The following table holds calculated mean nearest-neighbour distance and surface energy for 10 films with (110) faces. UPET was used with PET-MAD-S 1.6 for all of them.

```
crystal        crystal structure    film  mean nearest-neighbour distance (Å)  surface energy (J/m²)
Li2SiO3(110)              Cmc2_1   4.7 Å                                1.681                    1.1
TaC(110)               rock salt   4.7 Å                                2.185                    3.8
AgGaS2(110)                I-42d   8.2 Å                                2.299                    0.5
ZnSe2(110)                  Pa-3   4.5 Å                                2.394                    0.3
PdAsSe(110)                P2_13  12.9 Å                                2.435                    0.8
Nb3Mo4(110)                 C2/m   4.4 Å                                2.519                    2.8
TiAlRu2(110)             Heusler   8.5 Å                                2.551                    2.7
ZnCuAgPt(110)               Pmm2   4.5 Å                                2.582                    1.1
AlSb(110)            zinc blende   8.8 Å                                2.655                    0.7
Nb2Mo3(110)               I4/mmm   6.7 Å                                2.691                    2.7
```

Compare the mean nearest-neighbour distance with the surface energy. No clear pattern appears. TaC(110) has the highest surface energy, with 3.8 J/m². ZnSe2(110) has the lowest, with 0.3 J/m². The mean nearest-neighbour distance of AlSb(110) is 2.655 Å, close to the 2.691 Å of Nb2Mo3(110). Yet the surface energy of AlSb(110) is 0.7 J/m², while that of Nb2Mo3(110) is 2.7 J/m².